Change in volume per atom, density of states near the Fermi level and distance to the site's neighbours were calculated for 15 point defects in crystals that contain titanium with PBEsol in GPAW 26.7.0 and are collected below.

\begin{tabular}{lrrrrr}
\hline
crystal & crystal structure & defect & change in volume (\%) & DOS within 0.4 eV of the Fermi level (states/eV per atom) & mean distance to neighbours (Å) \\
\hline
TiNbAlC & P-3m1 & 25\% V & -2.330 & 0.379 & 2.0389 \\
TiNb7N8 & Pmm2 & 14.3\% Ta & 0.116 & 0.272 & 2.1827 \\
HfTiN2 & P4/mmm & 25\% C & 1.458 & 0.349 & 2.2005 \\
TiTaC & Imma & 25\% Sc & 2.678 & 0.574 & 2.2277 \\
TiFe & CsCl type & 6.25\% Co & 0.091 & 0.464 & 2.5408 \\
Ti3Ga4Mo3 & Amm2 & 25\% Si & -1.491 & 0.461 & 2.5472 \\
TiSi & Pnma & 12.5\% Ge & 0.926 & 0.403 & 2.5964 \\
LiTiS2 & P-3m1 & 25\% As & 3.633 & 0.456 & 2.6139 \\
ZrTiSi2 & Pmn2\_1 & 12.5\% Ta & 0.104 & 0.364 & 2.6536 \\
ZrTi3Si8 & Cm & Hf-doped, cell of 24 atoms & 1.824 & 0.278 & 2.7183 \\
Ti2NbAl3 & P-3m1 & Ge-doped, cell of 36 atoms & -0.220 & 0.669 & 2.8139 \\
Ti3NbSi4 & Pmmm & 8.33\% Hf, +1\% biaxial strain in the (001) plane & 0.660 & 0.601 & 2.8209 \\
TiZnCdPd & Pmm2 & 25\% Al & 0.781 & 0.728 & 2.8328 \\
Ti2Cu & I4/mmm & Hf-doped, cell of 27 atoms & 1.261 & 0.759 & 2.8554 \\
TiOsP & P-62m & 16.7\% Nb & 0.632 & 0.583 & 2.8910 \\
\hline
\end{tabular}

Hf-doped Ti2Cu has the highest density of states near the Fermi level in the table, 0.759 states/eV per atom. TiNb7N8 with 14.3% Ta has the lowest, 0.272 states/eV per atom. Where the distance to the site's neighbours is larger, the density of states near the Fermi level is mostly higher too. Counterexample: distance to the site's neighbours of Hf-doped ZrTi3Si8 is larger than that of TiTaC with 25% Sc (2.7183 Å, 2.2277 Å), yet the density of states near the Fermi level of Hf-doped ZrTi3Si8 is lower (0.278 states/eV per atom, 0.574 states/eV per atom). Similar distance to the site's neighbours, different density of states near the Fermi level: HfTiN2 with 25% C (2.2005 Å, 0.349 states/eV per atom) and TiTaC with 25% Sc (2.2277 Å, 0.574 states/eV per atom).